The rows hold 13 crystals that contain copper. Their formation energy, mean nearest-neighbour distance and density are calculated values, obtained with WC in GPAW 26.7.0. The mean atomic mass is not a calculated result. It follows from the formula.

```
crystal             mean atomic mass (u)  formation energy (eV/atom)  mean nearest-neighbour distance (Å)  density (g/cm³)
Al2Cu (P4/mmm)                     39.17                       -0.04                                 2.50             4.07
AlNiCu2 (F-43m)                    53.19                       -0.28                                 2.48             7.54
Cu2AgPSe4 (I-42m)                  72.73                       -0.12                                 2.35             5.65
Cu2PbO2 (I4_1/amd)                 73.26                       -0.59                                 1.97             8.28
In2CuAgS4 (I-4)                    66.16                       -0.47                                 2.37             4.93
TiCu4Ir (F-43m)                    82.38                       -0.16                                 2.50            10.99
Cu2Ag2TeSe (P4mm)                  91.57                       -0.01                                 2.67             8.35
NiCu2Sn (F-43m)                    76.12                       -0.07                                 2.59             9.44
CuAgSn2 (P-3m1)                   102.21                       -0.04                                 2.68             8.31
SrCu4PbO4 (I-4m2)                  61.30                       -1.00                                 1.96             7.02
Cu2Pt (CdI2 type)                 107.39                       -0.09                                 2.55            13.77
ZnCu (CsCl type)                   64.46                       -0.10                                 2.53             8.63
TiCu (CsCl type)                   55.71                       -0.06                                 2.64             6.55
```

No crystal in the table exceeds Cu2Pt in density, at 13.77 g/cm³. None falls below Al2Cu, at 4.07 g/cm³. Mean atomic mass and density go together, as a rule. A higher mean atomic mass mostly comes with a higher density.

In2CuAgS4 breaks the tendency. With 66.16 u, its mean atomic mass is higher than the 53.19 u of AlNiCu2. Its density of 4.93 g/cm³ is lower than the 7.54 g/cm³ of AlNiCu2. In2CuAgS4 is less dense than AlNiCu2, although its atoms are heavier. They take up more room: 22.3 Å³ per atom, against 11.7 Å³. Density is mean atomic mass over volume per atom, so this explains it fully.